### Results for crystals of space group P-4m2 that contain palladium: elastic constant C11 and lattice parameter a

Listed are 11 crystals of space group P-4m2 that contain palladium with their elastic constant C11 and lattice parameter a, as calculated by PET-OMat-S in UPET 0.3.1.

| crystal | C11 (GPa) | a (Å) |
|---|---|---|
| Fe2Co3Pd3 | 158.11 | 3.75 |
| AlFeCo3Pd3 | 160.03 | 3.79 |
| Fe3Pd3Pt2 | 188.98 | 3.86 |
| NiPd2IrGe2 | 196.87 | 3.75 |
| MnCoNi3Pd3 | 206.31 | 3.70 |
| Hf2CoPd3Si4 | 207.33 | 3.83 |
| MnFeNi3Pd3 | 215.54 | 3.73 |
| MnFeNi4Pd2 | 219.15 | 3.67 |
| MnCoPd3Pt3 | 225.55 | 3.90 |
| Fe2Pd3Pt3 | 230.20 | 3.90 |
| FeNi3PdPt3 | 256.16 | 3.77 |

The 5 crystals that contain nickel have a mean lattice parameter a of 3.72 Å, the others one of 3.84 Å. No clear relation between the elastic constant C11 and the lattice parameter a is found in this table.